Results for crystals that contain arsenic: mean nearest-neighbour distances

In the table below are the mean nearest-neighbour distances of 9 crystals that contain arsenic. These values were not taken from elsewhere but calculated by us with rev-vdW-DF2 in VASP. Unlike the other columns, the mean atomic mass was not calculated but taken from the formula of each crystal.

| crystal | mean atomic mass (u) | mean nearest-neighbour distance (Å) |
|---|---|---|
| AlB5As6 (Amm2) | 44.2 | 1.992 |
| GeAs (C2/m) | 73.8 | 2.485 |
| AlB3As2N2 (P3m1) | 29.7 | 1.913 |
| GaB3As2N2 (Pmm2) | 35.0 | 1.638 |
| InBAsN (P3m1) | 53.6 | 2.114 |
| Al3B3AsN5 (Amm2) | 21.5 | 1.620 |
| MoAs (WC type) | 85.4 | 2.556 |
| Al3B2AsN6 (P3m1) | 21.8 | 1.738 |
| GaAsP2S6 (P2_1) | 39.9 | 2.142 |

Looking across the table, the mean atomic mass and the mean nearest-neighbour distance mostly move together, so that a higher mean atomic mass usually comes with a larger mean nearest-neighbour distance. Against this trend, AlB5As6 combines a higher mean atomic mass than GaAsP2S6 (44.2 u versus 39.9 u) with a mean nearest-neighbour distance that is smaller (1.992 Å versus 2.142 Å). Among these crystals, MoAs has the largest mean nearest-neighbour distance, at 2.556 Å, while Al3B3AsN5 has the smallest, at 1.620 Å.